**Crystals that contain platinum: degree of spin polarisation near the Fermi level and net spin moment per atom**

This table contains 11 crystals that contain platinum with their degree of spin polarisation near the Fermi level and net spin moment per atom, calculated with LDA in FLEUR MaX-R8.1. The calculations use structures previously relaxed with PBEsol.

| crystal | degree of spin polarisation (%) | net moment per atom (μB) |
|---|---|---|
| Ni2Pt (P-3m1) | 72.15 | 0.5 |
| CoCuPdPt (Pmmm) | 65.92 | 0.6 |
| Co2NiPt3 (C2/m) | 59.55 | 0.9 |
| Co2Pt (CdI2 type) | 56.65 | 1.2 |
| Fe5Co3Pt2 (P4/mmm) | 52.40 | 1.9 |
| Fe2PdPt (Pmmm) | 39.47 | 1.6 |
| FeCoPt2 (P4/mmm) | 34.73 | 1.3 |
| CoNiPt2 (Pmmm) | 33.85 | 0.7 |
| Fe6AgPt (P4/mmm) | 26.27 | 1.9 |
| Fe6CoPt (P4/mmm) | 24.48 | 2.2 |
| Fe2NiPt (Pmmm) | 22.51 | 1.5 |

Of all entries, Fe6CoPt has the largest net spin moment per atom, at 2.2 μB, and Ni2Pt the smallest, at 0.5 μB. In most cases, the higher the degree of spin polarisation near the Fermi level, the smaller the net spin moment per atom.

One exception: degree of spin polarisation near the Fermi level is 52.40 % for Fe5Co3Pt2 and 33.85 % for CoNiPt2, while net spin moment per atom is 1.9 μB for Fe5Co3Pt2 and 0.7 μB for CoNiPt2, so the net spin moment per atom of Fe5Co3Pt2 is larger despite its higher degree of spin polarisation near the Fermi level. Another case: Fe6AgPt has a higher degree of spin polarisation near the Fermi level than Fe2NiPt (26.27 % vs. 22.51 %), while the net spin moment per atom of Fe6AgPt (1.9 μB) is larger than that of Fe2NiPt (1.5 μB). Mean net spin moment per atom: 1.7 μB for the 6 crystals that contain iron, 0.8 μB for the rest.